Calculated outward shift of the neighbours, defect formation energy and maximum shift of a host atom of point defects in crystals that contain bromine

Listed here are 9 point defects in crystals that contain bromine with their outward shift of the neighbours, defect formation energy and maximum shift of a host atom, all calculated with MACE-MPA-0 using MACE.

```
crystal      crystal structure                                                                                                     defect  mean outward shift of neighbours (Å)  defect formation energy (eV)  max. shift of a host atom (Å)
CaBr2                 P4_2/mnm                                                                               Br vacancy, cell of 23 atoms                                 0.144                           3.5                            0.2
K3BrCl2                  P-3m1                                                                        Cl-on-Br antisite, cell of 36 atoms                                -0.063                          -0.4                            0.1
Na3BrCl2                 P-6m2                                                                        Cl-on-Br antisite, cell of 24 atoms                                -0.062                          -0.4                            0.1
CsAuBr3                 I4/mmm                                                                 Au vacancy (2-fold site), cell of 29 atoms                                -0.064                           0.9                            0.1
Li6BrClO2               P4/mmm                                                                 Li vacancy (2-fold site), cell of 29 atoms                                 0.119                           3.0                            0.2
YBe2BrN2                 P-6m2                                                                                N vacancy, cell of 23 atoms                                 0.534                           2.1                            0.5
Cs2Rb2BrCl3               Pmm2  Cl vacancy (next to 2 Br, 4 Cl, 4 Cs and 4 Rb), +0.8% biaxial strain in the (100) plane, cell of 31 atoms                                -0.030                           3.4                            0.2
CsKBr2                    R-3m                                                                         Cs-on-K antisite, cell of 28 atoms                                 0.160                           0.0                            0.2
CsPbBr3                 I4/mcm                                                                        Br-on-Pb antisite, cell of 30 atoms                                 0.041                           3.3                            0.9
```

The largest outward shift of the neighbours in the table belongs to the N vacancy in YBe2BrN2, at 0.534 Å, and the smallest to the Au vacancy in CsAuBr3, at -0.064 Å. The maximum shifts of a host atom and outward shifts of the neighbours broadly rise together: crystals with a larger maximum shift of a host atom mostly show a larger outward shift of the neighbours. One departure from the tendency involves the Br-on-Pb antisite in CsPbBr3 and the Cs-on-K antisite in CsKBr2. Although the Br-on-Pb antisite in CsPbBr3 has the larger maximum shift of a host atom of the two, at 0.9 Å against 0.2 Å, its outward shift of the neighbours of 0.041 Å is smaller than the 0.160 Å of the Cs-on-K antisite in CsKBr2. The mean outward shift of the neighbours is -0.009 Å for the 4 crystals that contain chlorine and 0.163 Å for the remainder.

Only neutral defects are included, and their energies are stated relative to the pure elements as the source and sink of atoms.